Here we look at 13 crystals that contain titanium. Their band gap on the k-point mesh and net spin moment per atom were calculated in VASP with r2SCAN, and the table below shows the results. The crystal structures used here had been relaxed beforehand with PBE+U. Zero stands for any gap under 0.1 eV. Only the mean atomic mass stands apart here, as it is obtained from the formula and not from the calculations.

| crystal | gap on the k-point mesh (eV) | mean atomic mass (u) | net moment per atom (μB) |
|---|---|---|---|
| TiMnTlF7 (Cmcm) | 1.9 | 44.02 | 0.50 |
| CaTi4Ni3O12 (Im-3) | 1.3 | 29.98 | 0.30 |
| Ti2Mn3O8 (Cmce) | 0.0 | 29.89 | 0.24 |
| NaTi2CoO6 (P4mm) | 1.3 | 27.37 | 0.20 |
| Li5Ti6FeO16 (Pm) | 2.0 | 22.63 | 0.18 |
| Cs6TiCrO7 (Pc) | 1.8 | 67.29 | 0.13 |
| RbTiV2O7 (P2/c) | 0.0 | 31.56 | 0.09 |
| Na2Ti8CrO19 (C2/m) | 0.0 | 26.16 | 0.07 |
| LiTiVO4 (C2/m) | 0.1 | 24.25 | 0.00 |
| LiTiMnO4 (C2/c) | 1.0 | 24.82 | 0.00 |
| TiMnO3 (R-3) | 2.2 | 30.16 | 0.00 |
| TiCo2O5 (Cmcm) | 0.7 | 30.72 | 0.00 |
| TiFe2O4 (I4_1/amd) | 0.3 | 31.94 | 0.00 |

The net spin moment per atom and the band gap on the k-point mesh do not appear to be related in any clear way for these crystals.

Keep in mind that these calculations say nothing about whether every crystal here can be made, and some are known only on paper.